## Degree of spin polarisation near the Fermi level, maximum atomic spin moment and density of states near the Fermi level of crystals that contain cobalt

Using SIESTA 5.4.2, the degree of spin polarisation near the Fermi level, maximum atomic spin moment and density of states near the Fermi level of the 11 crystals that contain cobalt collected in this table were computed with LDA. Structural relaxation had been carried out separately with PBEsol, prior to the calculations reported here. Mean atomic masses were obtained from the formulas and are not outputs of the calculations.

| crystal | degree of spin polarisation (%) | max. spin moment of an atom (μB) | mean atomic mass (u) | DOS within 0.2 eV of the Fermi level (states/eV per atom) |
|---|---|---|---|---|
| AlCo2Cu2 (Imm2) | 37.4 | 1.42 | 54.39 | 0.7 |
| FeCo6Pd (Pmm2) | 62.1 | 2.63 | 64.48 | 1.0 |
| Co2Cu3 (R-3m) | 58.2 | 1.42 | 61.70 | 1.0 |
| Co3Cu5 (Im-3m) | 72.7 | 1.15 | 61.82 | 1.0 |
| Fe3CoPt3 (Cm) | 41.1 | 2.71 | 115.96 | 1.0 |
| Co2B (I4/mcm) | 48.0 | 0.82 | 42.89 | 1.1 |
| Co3Pd (R-3m) | 69.4 | 1.69 | 70.80 | 1.1 |
| Co7Cu (P4/mmm) | 69.3 | 1.61 | 59.51 | 1.2 |
| CoNi (P4/mmm) | 69.9 | 1.59 | 58.81 | 1.2 |
| MnCoNiPd (Pmmm) | 0.7 | 2.89 | 69.75 | 1.4 |
| CoNi3 (P6_3/mmc) | 77.8 | 1.63 | 58.75 | 1.6 |

Among these crystals, MnCoNiPd has the largest maximum atomic spin moment, 2.89 μB, and Co2B the smallest maximum atomic spin moment, 0.82 μB. Crystals with a larger maximum atomic spin moment tend to have a higher mean atomic mass as well.

An exception is CoNi3: its maximum atomic spin moment (1.63 μB) is larger than that of Co3Cu5 (1.15 μB), yet its mean atomic mass, 58.75 u, is lower than that of Co3Cu5 (61.82 u). Splitting the table into the 3 crystals that contain palladium and the rest gives mean values of maximum atomic spin moment of 2.40 μB and 1.54 μB, respectively.